### Table of elastic constant C44, volume per atom and elastic constant C13 for crystals that contain tantalum

This table contains elastic constant C44, volume per atom and elastic constant C13 of 13 crystals that contain tantalum, computed at the HSE06 level with the unnamed plane-wave code.

```
crystal             C44 (GPa)  volume per atom (Å³)  C13 (GPa)
Rb2KTaNb2O9 (P3m1)       21.3                 13.30       37.9
Rb2KTa2NbO9 (P3m1)       25.6                 13.17       46.6
Rb2KTa3O9 (P3m1)         24.0                 13.04       55.9
TaAl10W (P312)          105.7                 15.59       61.9
Ti7TaC4 (R3m)            66.9                 13.26       71.9
HfTaGe (I4/mmm)          90.1                 18.27      101.0
Ta6As5P (P-62m)         202.4                 16.92      152.6
TaNb2Mo3 (P4/mmm)        41.6                 16.46      154.1
TaMoSi (P-62m)          160.5                 15.11      167.9
Ta3WN4 (P-6m2)          215.5                 10.50      186.8
TaPt2 (I4/mmm)          103.3                 16.05      188.7
Ta2AlRu3 (P4/mmm)       116.4                 14.77      194.4
Ta6CN2 (P-31m)          172.2                 13.36      204.0
```

Crystals with a higher elastic constant C44 mostly have a higher elastic constant C13 as well. One exception is given by TaAl10W and TaNb2Mo3, with values of elastic constant C44 of 105.7 GPa and 41.6 GPa and values of elastic constant C13 of 61.9 GPa and 154.1 GPa. Here the crystal with the higher elastic constant C44, TaAl10W, has the lower elastic constant C13. The elastic constant C13 ranges from 37.9 GPa for Rb2KTaNb2O9 to 204.0 GPa for Ta6CN2. A mean elastic constant C13 of 46.8 GPa is found for the 3 crystals that contain potassium. For the others, the mean is 148.3 GPa.